The table below gives the minimum optical phonon frequency, minimum direct gap, mean nearest-neighbour distance and maximum zone-centre phonon frequency without LO shift for 11 crystals that contain phosphorus, all of them calculated with PBEsol+D3 in SIESTA.

```
crystal            min. optical phonon at Γ (cm⁻¹)  minimum direct gap (eV)  mean nearest-neighbour distance (Å)  max. phonon at Γ, no LO shift (cm⁻¹)
Al2PN (Cm)                                  104.05                    0.510                                 2.03                                642.51
Al3AsP2 (Imm2)                              103.11                    1.455                                 2.38                                446.57
CsNa2P (Heusler)                             83.90                    1.025                                 3.24                                162.43
AgBiPCl (R3m)                                70.06                    1.290                                 2.71                                294.96
Ga3As2P (I-4m2)                              69.61                    0.963                                 2.41                                355.88
Al2SbP (P3m1)                                60.15                    0.318                                 2.45                                422.91
AlInAsP (R3m)                                57.49                    1.395                                 2.43                                428.28
In3AsP2 (Imm2)                               53.46                    0.359                                 2.56                                331.42
In2AsP (P-4m2)                               52.25                    0.198                                 2.57                                306.91
AlTlAsP (R3m)                                44.60                    0.298                                 2.44                                423.27
AlGa3Sb2P2 (Amm2)                            41.39                    0.272                                 2.46                                416.56
```

I observe a general tendency for the minimum direct gap to be larger in crystals whose minimum optical phonon frequency is higher, with some exceptions. This does not hold for Al2PN and AlInAsP. Although Al2PN has the higher minimum optical phonon frequency (104.05 cm⁻¹ against 57.49 cm⁻¹), its minimum direct gap (0.510 eV) is smaller than that of AlInAsP (1.395 eV). A similar minimum optical phonon frequency does not imply a similar minimum direct gap here. The minimum optical phonon frequency of Al2PN is 104.05 cm⁻¹ and that of Al3AsP2 is 103.11 cm⁻¹, but their minimum direct gaps are 0.510 eV and 1.455 eV.